Sodium-doped crystals: maximum gap near the Fermi level and maximum atomic spin moment

For 11 sodium-doped crystals, the maximum gap near the Fermi level and maximum atomic spin moment were calculated in VASP at the r2SCAN level and are listed in the table.

```
crystal   crystal structure                      defect  max. gap near the Fermi level (eV)  max. spin moment of an atom (μB)
MgO2                   Pa-3  Na-doped, cell of 48 atoms                                4.43                             0.066
SrF2               fluorite  Na-doped, cell of 24 atoms                                7.43                             0.096
CaO2                   C2/c  Na-doped, cell of 54 atoms                                3.49                             0.108
MgTe               wurtzite  Na-doped, cell of 36 atoms                                2.98                             0.117
Mg2ZnO3               P-3m1  Na-doped, cell of 24 atoms                                3.69                             0.158
InGaZnO4                R3m  Na-doped, cell of 49 atoms                                2.00                             0.168
SrTiO3               I4/mcm  Na-doped, cell of 40 atoms                                2.36                             0.250
ZrO2               P4_2/nmc  Na-doped, cell of 24 atoms                                3.82                             0.294
GaN                wurtzite  Na-doped, cell of 36 atoms                                1.73                             0.304
Ta2O5                  Cmmm  Na-doped, cell of 28 atoms                                1.42                             0.673
KCrS2                  R-3m  Na-doped, cell of 28 atoms                                1.73                             3.094
```

Sorting by maximum atomic spin moment roughly reverses the order by maximum gap near the Fermi level: a larger maximum atomic spin moment mostly goes with a smaller maximum gap near the Fermi level. An exception appears with Na-doped ZrO2, whose maximum atomic spin moment of 0.294 μB exceeds that of Na-doped MgTe (0.117 μB). Its maximum gap near the Fermi level, 3.82 eV, is nevertheless larger than that of Na-doped MgTe, 2.98 eV. The largest maximum gap near the Fermi level in the table belongs to Na-doped SrF2 (7.43 eV), the smallest to Na-doped Ta2O5 (1.42 eV).